### Computed bulk modulus, lattice parameter a and shear modulus of crystals of space group Pc

The table lists 7 crystals of space group Pc together with their bulk modulus, lattice parameter a and shear modulus. All values were calculated with PBE in VASP 6.6.1.

| crystal | bulk modulus (GPa) | a (Å) | shear modulus (GPa) |
|---|---|---|---|
| TaNbN2 | 326 | 4.1202 | 242.47 |
| Ta2AsP | 190 | 4.8144 | 110.51 |
| TaNbAsP | 182 | 4.8243 | 106.64 |
| ZrWN2O2 | 169 | 5.0820 | 91.05 |
| HfGeO4 | 199 | 4.8812 | 88.92 |
| HfVO4 | 197 | 4.9125 | 84.50 |
| HfTiS4 | 74 | 5.9699 | 39.40 |

For the bulk modulus, the two ends of the range are TaNbN2 and HfTiS4. TaNbN2 sits at the top with 326 GPa, and HfTiS4 sits at the bottom with 74 GPa. Most crystals with a larger lattice parameter a have a lower bulk modulus. This is a tendency, not a strict rule. HfGeO4 and Ta2AsP go against this tendency. HfGeO4 has the larger lattice parameter a of the two (4.8812 Å and 4.8144 Å), but its bulk modulus of 199 GPa is higher than that of Ta2AsP, which is 190 GPa.